The values in this table come from PBEsol calculations in VASP 6.6.1 and cover the mean nearest-neighbour distance, net spin moment per atom and formation energy of 11 crystals of three elements.

| crystal | mean nearest-neighbour distance (Å) | net moment per atom (μB) | formation energy (eV/atom) |
|---|---|---|---|
| MnPtSb (P-43m) | 2.64 | 1.30 | -0.07 |
| MnCuPd2 (Heusler) | 2.60 | 1.12 | -0.16 |
| TmNiSb (half-Heusler) | 2.71 | 0.57 | -0.76 |
| CrNiGe (P6_3/mmc) | 2.41 | 0.62 | -0.17 |
| Fe3PtB2 (Fmm2) | 2.19 | 1.05 | -0.25 |
| MgFeTe2 (P3m1) | 2.65 | 0.91 | -0.14 |
| CoNiSe2 (R-3m) | 2.25 | 0.12 | -0.02 |
| TiVO4 (Pnc2) | 1.86 | 0.17 | -2.77 |
| Co2SiO4 (spinel) | 1.77 | 0.86 | -1.61 |
| MgFeO2 (C2/m) | 2.08 | 0.00 | -1.81 |
| Zr4Cr3N7 (C2/m) | 2.12 | 0.51 | -1.30 |

A larger mean nearest-neighbour distance tends to go with a higher formation energy in this table. TmNiSb departs from this tendency: its mean nearest-neighbour distance is larger than that of CoNiSe2 (2.71 Å against 2.25 Å), yet its formation energy is lower (-0.76 eV/atom against -0.02 eV/atom). Of all entries, TmNiSb reaches the largest mean nearest-neighbour distance (2.71 Å), while Co2SiO4 shows the smallest (1.77 Å).